Below are 11 films with (001) faces. For each, the minimum direct gap and mean nearest-neighbour distance were calculated with PBEsol, using Quantum ESPRESSO 7.5.

| crystal | crystal structure | film | minimum direct gap (eV) | mean nearest-neighbour distance (Å) |
|---|---|---|---|---|
| SnSO(001) | P2_13 | 8.6 Å | 0.68 | 2.140 |
| PbS(001) | rock salt | 8.9 Å | 0.88 | 2.856 |
| RbAuTe(001) | Pmma | 14.4 Å | 0.92 | 2.956 |
| InAgCl2(001) | – | 9 Å, Ag at the surface | 1.99 | 2.627 |
| TaInO4(001) | P2/c | 10.3 Å | 2.77 | 1.940 |
| TiGeO4(001) | I4_1/a | 7.7 Å | 2.97 | 1.815 |
| ZrO2(001) | Pnma | 9.7 Å | 3.49 | 2.057 |
| NbGaO4(001) | C2/m | 18.9 Å | 3.58 | 1.885 |
| LaTaO4(001) | P2_1/c | 7.6 Å | 4.09 | 1.978 |
| PbF2(001) | P4_12_12 | 12.1 Å | 4.31 | 2.281 |
| BaCl2(001) | Pnma | 14.0 Å | 5.14 | 3.041 |

In this table, the mean nearest-neighbour distance and the minimum direct gap show no clear relation. The mean nearest-neighbour distance reaches its maximum for BaCl2(001) and its minimum for TiGeO4(001). The two values are 3.041 Å and 1.815 Å.